Maximum lasting d-shell moment and maximum instantaneous d-shell moment across crystals of space group P4/mmm

Here are 12 crystals of space group P4/mmm with their maximum lasting d-shell moment and maximum instantaneous d-shell moment. These values come from PBEsol+DMFT calculations run in w2dynamics. Before these calculations, the structures had been relaxed with a different method, r2SCAN. The DMFT results are for the paramagnetic state at 600 K. Keep in mind that the mean atomic mass comes from the formula, not from the calculations.

```
crystal    mean atomic mass (u)  max. lasting moment of a d shell (μB)  max. instantaneous moment of a d shell (μB)
CaCuO2                    33.91                                   0.22                                        0.789
TaPd                     143.69                                   0.00                                        0.825
ZnCo2Si                   52.83                                   0.17                                        1.311
HfNbMo2N4                 64.92                                   0.28                                        1.688
NbCu6Mo                   71.27                                   0.24                                        1.866
K2NiCl4                   39.81                                   1.83                                        1.877
TiCrN2                    31.97                                   2.47                                        2.836
Mn4Al5Ni                  41.34                                   2.54                                        2.957
FeNiPt2                  126.17                                   2.81                                        2.979
Mn4Ga5Ni                  62.71                                   2.81                                        3.154
Mn3GaCo4                  58.78                                   3.35                                        3.546
Mn4In5Ni                  85.25                                   3.60                                        3.723
```

The largest maximum lasting d-shell moment in the table belongs to Mn4In5Ni (3.60 μB). The smallest belongs to TaPd (0.00 μB). Maximum instantaneous d-shell moment and maximum lasting d-shell moment broadly move in the same direction in this set: a larger maximum instantaneous d-shell moment tends to come with a larger maximum lasting d-shell moment. For TaPd and CaCuO2, the maximum instantaneous d-shell moment is 0.825 μB and 0.789 μB, and the maximum lasting d-shell moment is 0.00 μB and 0.22 μB. Here the crystal with the larger maximum instantaneous d-shell moment has the smaller maximum lasting d-shell moment, against the tendency. NbCu6Mo and K2NiCl4 have nearly the same maximum instantaneous d-shell moment (1.866 μB and 1.877 μB), but their maximum lasting d-shell moment differs clearly: 0.24 μB against 1.83 μB. The series Mn4Al5Ni 2.54 μB, Mn4Ga5Ni 2.81 μB, Mn4In5Ni 3.60 μB swaps a single element for the next one down its group, and the maximum lasting d-shell moment increases every time. The 4 crystals that contain manganese have a mean maximum lasting d-shell moment of 3.08 μB, and the rest have a mean of 1.00 μB.